This exercise uses calculated data for 15 crystals of two elements. The table gives density and volume per atom, obtained with PBEsol in VASP 6.6.1. Note on the mass column: it comes from the formula alone, not from the calculations.

```
crystal            density (g/cm³)  volume per atom (Å³)  mean atomic mass (u)
SnS (zinc blende)            3.784                 33.08                  75.4
ZnP2 (I4_122)                3.912                 18.02                  42.4
Na3Hg (I4/mmm)               4.091                 27.35                  67.4
TiSe2 (P4_2/mnm)             5.204                 21.89                  68.6
VB (rock salt)               5.353                  9.58                  30.9
TiGe (CsCl type)             6.392                 15.65                  60.2
ZrC (rock salt)              6.726                 12.74                  51.6
Zn8Ag5 (I-43m)               8.983                 15.11                  81.7
ZnCu5 (P-3m1)                9.063                 11.70                  63.9
DyBi (rock salt)             9.960                 30.97                 185.7
Ni3Pd (C2/m)                10.178                 11.52                  70.6
LiHg2 (P6/mmm)              10.898                 20.73                 136.0
AgRu (WC type)              11.636                 14.91                 104.5
Cr2Tl (I4/mmm)              11.675                 14.62                 102.8
VW3 (Fm-3m)                 16.661                 15.01                 150.6
```

The highest density in the table belongs to VW3, at 16.661 g/cm³. The lowest belongs to SnS, at 3.784 g/cm³. Next we compare the mean atomic mass with the density. Crystals with a higher mean atomic mass mostly have a higher density as well.

SnS and ZrC run against this tendency. Although SnS has the higher mean atomic mass (75.4 u, compared with 51.6 u for ZrC), its density of 3.784 g/cm³ is lower than the 6.726 g/cm³ of ZrC. The atoms of SnS take up more room, 33.08 Å³ per atom against 12.74 Å³ for ZrC. This is why SnS is the less dense crystal. Its heavier atoms are not enough to change that. Density depends only on mass and volume per atom.